Below are 8 films that contain selenium. For each one, the table gives surface energy, ionisation energy and band gap. The values come from PBEsol calculations in the unnamed plane-wave code.

```
crystal,crystal structure,film,surface energy (J/m²),ionisation energy (eV),band gap (eV)
MgZnSe2(11-20),R3m,10.2 Å,0.44,5.89,2.13
Zn2CdHg3Se3S3(10-10),P31m,6.2 Å,0.28,5.94,1.71
Bi2Se3(010),Pnma,4.1 Å,0.27,5.64,1.09
Pb7Se2S5(110),C2/m,8.2 Å,0.44,4.73,1.01
Pb2SeS(110),P4mm,18.4 Å,0.26,4.42,0.75
Pb2TeSe(001),C2/m,14.5 Å,0.39,4.13,0.50
CdSn4Se5(110),I4/m,13.2 Å,0.30,4.18,0.33
ZrSe2(100),P2_1/c,12.8 Å,0.51,5.53,0.32
```

The highest ionisation energy in the table belongs to Zn2CdHg3Se3S3(10-10). The lowest belongs to Pb2TeSe(001). There is a tendency here. A larger band gap mostly means a higher ionisation energy. Compare Pb2SeS(110) with ZrSe2(100). Pb2SeS(110) has the larger band gap: 0.75 eV against 0.32 eV. Its ionisation energy is lower, though: 4.42 eV against 5.53 eV. The mean ionisation energy is 4.43 eV for the 3 crystals that contain lead, and 5.44 eV for the others.